**Crystals of space group P3m1 that contain boron and their lattice parameter a and band gap**

For 11 crystals of space group P3m1 that contain boron, the lattice parameter a and band gap given below were obtained from PBEsol calculations carried out in CP2K.

```
crystal   a (Å)  band gap (eV)
WMoSiB     2.96           0.00
Al5BN6     3.05           4.04
B2AsP      3.28           0.91
GaB2P3     3.40           0.00
TaSi2B     3.46           0.00
AlBAs2     3.69           0.00
CaGeBH     3.69           0.70
TaGe2B     3.76           0.00
Al5BP6     3.77           0.78
Al2BAs2P   3.78           0.52
Al5BSb6    4.27           0.00
```

With 4.27 Å, Al5BSb6 has the largest lattice parameter a of all entries, whereas the lattice parameter a of WMoSiB, 2.96 Å, is the smallest. No clear relation between band gap and lattice parameter a is apparent in this table.

Band gaps calculated with PBEsol are usually smaller than measured ones. These calculations say nothing about whether all of the crystals can be made, and some exist only on paper.